### Maximum atomic spin moment and density of states near the Fermi level of point defects in crystals that contain cobalt

Below are the maximum atomic spin moment and density of states near the Fermi level of 8 point defects in crystals that contain cobalt. The calculations used r2SCAN as implemented in Quantum ESPRESSO 7.5. Structure relaxation was done separately, with PBEsol, before these runs.

```
crystal   crystal structure                      defect  max. spin moment of an atom (μB)  DOS within 0.4 eV of the Fermi level (states/eV per atom)
CoNiPd                 P3m1                      25% Mn                               3.8                                                      0.882
Co3Ir                 P-6m2                      25% Mn                               3.3                                                      0.819
FeCo5                 P-6m2                      20% Al                               3.0                                                      0.812
Co2Pd                 P-6m2                      25% Au                               2.2                                                      0.804
MnCo6Pt              P4/mmm                    16.7% Zn                               3.5                                                      0.699
TaCo3            Cu3Au type  Mn-doped, cell of 32 atoms                               3.0                                                      0.677
Fe6CoPt              P4/mmm                    16.7% Mn                               3.5                                                      0.541
FeCoNiPd               Pmmm                      25% Cu                               3.3                                                      0.493
```

No clear trend links the density of states near the Fermi level to the maximum atomic spin moment across these crystals. CoNiPd with 25% Mn has the highest density of states near the Fermi level in the table, 0.882 states/eV per atom, and FeCoNiPd with 25% Cu has the lowest density of states near the Fermi level, 0.493 states/eV per atom. Similar densities of states near the Fermi level do not guarantee similar maximum atomic spin moments: Co3Ir with 25% Mn has 0.819 states/eV per atom and 3.3 μB, Co2Pd with 25% Au has 0.804 states/eV per atom and 2.2 μB. For the 3 entries that contain iron, the mean density of states near the Fermi level comes to 0.615 states/eV per atom. The other entries average 0.776 states/eV per atom.